### Calculated mean nearest-neighbour distance and effective hole mass of crystals of three elements

Calculations with MS2, carried out in GPAW, provided the mean nearest-neighbour distance and effective hole mass of the 11 crystals of three elements given in the table.

```
crystal                mean nearest-neighbour distance (Å)  hole mass (mₑ)
GaInP2 (P-4m2)                                      2.4353           0.203
TaTlPt (half-Heusler)                               2.6965           0.570
GaBP2 (P3m1)                                        2.0844           0.331
KLaSe2 (R-3m)                                       3.1054           0.675
GaBP2 (P-4m2)                                       2.1164           0.278
Al3As2P (I-4m2)                                     2.4213           0.339
B2SbP (P-4m2)                                       2.0647           0.265
AlGa2P3 (I-4m2)                                     2.3723           0.284
NaLaSe2 (R-3m)                                      3.0260           1.229
Al2AsP (R3m)                                        2.3943           0.325
NbFeSb (half-Heusler)                               2.5508           0.926
```

- The mean nearest-neighbour distances and effective hole masses in the table are broadly correlated: crystals with a larger mean nearest-neighbour distance mostly show a larger effective hole mass.
- This trend is not followed by GaInP2 and GaBP2 (P3m1). For GaInP2, the mean nearest-neighbour distance is 2.4353 Å and the effective hole mass is 0.203 mₑ, while for GaBP2 (P3m1) they are 2.0844 Å and 0.331 mₑ. Thus the mean nearest-neighbour distance of GaInP2 is larger, but its effective hole mass is smaller.
- The 7 crystals that contain phosphorus have a mean effective hole mass of 0.289 mₑ, whereas the mean for the remaining crystals is 0.850 mₑ.
- The effective hole mass ranges from 0.203 mₑ for GaInP2 to 1.229 mₑ for NaLaSe2.